Density and volume per atom of crystals that contain tungsten

Using VASP 6.6.1 with RPBE+D3(BJ), I obtained density and volume per atom for 6 crystals that contain tungsten. These are listed in the table. Unlike the other values, the mean atomic mass follows from the formula alone.

```
crystal    structure  density (g/cm³)  mean atomic mass (u)  volume per atom (Å³)
AuW      zinc blende             14.8                   190                 21.39
WGe        rock salt             14.6                   128                 14.60
WC              Cmmm             16.1                    98                 10.09
WC           WC type             16.9                    98                  9.61
WC         rock salt             17.1                    98                  9.53
WO3           P4/nmm              6.8                    58                 14.20
```

The largest value of volume per atom in this set, 21.39 Å³, is that of AuW. The smallest, 9.53 Å³, is that of WC (rock salt). On the whole, a larger volume per atom goes with a lower density in this table. AuW and WO3 are an exception. AuW has the larger volume per atom (21.39 Å³ against 14.20 Å³). Yet its density is higher, at 14.8 g/cm³ against 6.8 g/cm³. AuW has the larger volume per atom but is still denser than WO3. The reason is the mass: its atoms weigh 190 u on average, against 58 u for WO3, and density is mean atomic mass divided by volume per atom.